Calculated volume per atom, minimum direct gap and density of crystals of four elements

The volume per atom, minimum direct gap and density of 7 crystals of four elements were computed with VASP 6.6.1, using optB88-vdW+U, and are shown in the following table. The mean atomic mass is given by the formula of each crystal and was not computed. It should be remembered that not all of these crystals need be makeable. The calculations do not decide this, and some exist only on paper.

| crystal | structure | volume per atom (Å³) | minimum direct gap (eV) | density (g/cm³) | mean atomic mass (u) |
|---|---|---|---|---|---|
| Zn3HgSeS3 | P3m1 | 21.84 | 0.853 | 5.4 | 71 |
| Zn3CdSeS3 | P3m1 | 21.67 | 1.546 | 4.6 | 60 |
| MgZn3SeS3 | P3m1 | 20.96 | 1.957 | 3.9 | 49 |
| Ba2HfPbO6 | P4/mmm | 15.48 | 1.296 | 8.1 | 76 |
| Ba2TiPbO6 | P4mm | 14.91 | 1.145 | 7.0 | 63 |
| MgGaInO4 | Imma | 11.87 | 2.205 | 5.5 | 39 |
| InGaZnO4 | Imma | 11.59 | 1.827 | 6.4 | 45 |

If one sorts the crystals by mean atomic mass, the minimum direct gap mostly moves the other way: a higher mean atomic mass tends to come with a smaller minimum direct gap. Compare MgZn3SeS3 with InGaZnO4. The mean atomic mass of MgZn3SeS3 is higher (49 u against 45 u), while its minimum direct gap is larger (1.957 eV against 1.827 eV), contrary to the tendency.